# Results for crystals that contain gallium: minimum direct gaps

For 13 crystals that contain gallium, minimum direct gaps were calculated with PBE0@PBE using GPAW 26.7.0. The results are given below. The crystal structures were relaxed with rev-vdW-DF2 beforehand. The mean atomic mass is not a calculated result. It follows from the chemical formula.

```
crystal           minimum direct gap (eV)  mean atomic mass (u)
GaTe (P6_3/mmc)                       1.8                 98.66
GaSe (P6_3/mmc)                       2.3                 74.35
GaSe (R3m)                            1.9                 74.35
Ga2AsBr (R3m)                         2.4                 73.57
Ga2PBr (R3m)                          2.6                 62.58
Ga2PCl (R3m)                          3.1                 51.47
GaS (P6_3/mmc)                        3.2                 50.89
Ga2Cd2O5 (P-3m1)                      2.8                 49.36
GaN (Fmm2)                            3.6                 41.87
GaN (P6_3/mmc)                        3.5                 41.87
GaN (P-6m2)                           3.5                 41.87
AlGaBN3 (Cmcm)                        4.3                 24.92
Al3GaB2N6 (Cm)                        4.1                 21.36
```

AlGaBN3 has the largest minimum direct gap, at 4.3 eV. GaTe has the smallest, at 1.8 eV. Crystals with a larger minimum direct gap tend to have a lower mean atomic mass. Ga2PCl and Ga2Cd2O5 do not follow this tendency. Ga2PCl has the larger minimum direct gap (3.1 eV against 2.8 eV), but its mean atomic mass is higher (51.47 u against 49.36 u). Mean minimum direct gap: 3.8 eV for the 5 crystals that contain nitrogen, 2.5 eV for the remaining ones.